## Crystals of space group Pm-3m: calculated elastic constant C11 and volume per atom

Using MACE 0.3.16, we computed the elastic constant C11 and volume per atom of 7 crystals of space group Pm-3m at the MACE-MPA-0 level. The results are listed in the table.

```
crystal   C11 (GPa)  volume per atom (Å³)
VFe3N         345.1                 10.46
Ba3GeO4       128.3                 19.93
Hf3InN4       444.2                 11.95
Ba3GeSe4       96.2                 34.18
Ba3GeS4       102.1                 30.93
Ca3AsN        126.5                 21.65
Nb3MoN4       581.0                 10.96
```

In general, the elastic constant C11 decreases as the volume per atom increases, so that a larger volume per atom mostly goes with a lower elastic constant C11. This trend is not without exceptions. Hf3InN4 has a larger volume per atom than VFe3N (11.95 Å³ against 10.46 Å³), yet its elastic constant C11 is higher (444.2 GPa against 345.1 GPa).